Crystals that contain copper: maximum zone-centre phonon frequency without LO shift, shear modulus and longitudinal speed of sound

For 12 crystals that contain copper, maximum zone-centre phonon frequency without LO shift, shear modulus and longitudinal speed of sound were calculated with PET-OMAD-S, using UPET.

| crystal | structure | max. phonon at Γ, no LO shift (cm⁻¹) | shear modulus (GPa) | longitudinal speed of sound (km/s) |
|---|---|---|---|---|
| Li2Cu2TeSe | P4mm | 314 | 19 | 3.5 |
| ZnCu2PbS4 | Pmn2_1 | 316 | 22 | 4.2 |
| CuAg2Pb | Pmn2_1 | 170 | 22 | 3.1 |
| CuAuSnBi | P3m1 | 193 | 24 | 3.1 |
| Al3Cu | R-3m | 322 | 25 | 5.4 |
| TiAlCu | P3m1 | 291 | 33 | 5.4 |
| AlGaCu | Pmmm | 333 | 36 | 4.9 |
| CuAgAu | I4mm | 200 | 39 | 3.8 |
| Cu6Pt | C2/m | 242 | 49 | 4.5 |
| SrCu2Si2 | I4/mmm | 347 | 59 | 5.6 |
| Al2CuRu | P4/mmm | 407 | 86 | 6.3 |
| AlCuW | Imma | 544 | 102 | 5.4 |

- A higher shear modulus is mostly found in crystals whose longitudinal speed of sound is higher.
- The trend fails for Al3Cu against CuAgAu. Longitudinal speed of sound: 5.4 km/s and 3.8 km/s. Shear modulus: 25 GPa and 39 GPa. So Al3Cu has the higher longitudinal speed of sound, yet its shear modulus is lower.
- TiAlCu and Cu6Pt likewise go against the tendency. The longitudinal speed of sound of TiAlCu is higher (5.4 km/s against 4.5 km/s), and still its shear modulus is lower (33 GPa against 49 GPa).
- The highest shear modulus belongs to AlCuW (102 GPa), the lowest to Li2Cu2TeSe (19 GPa).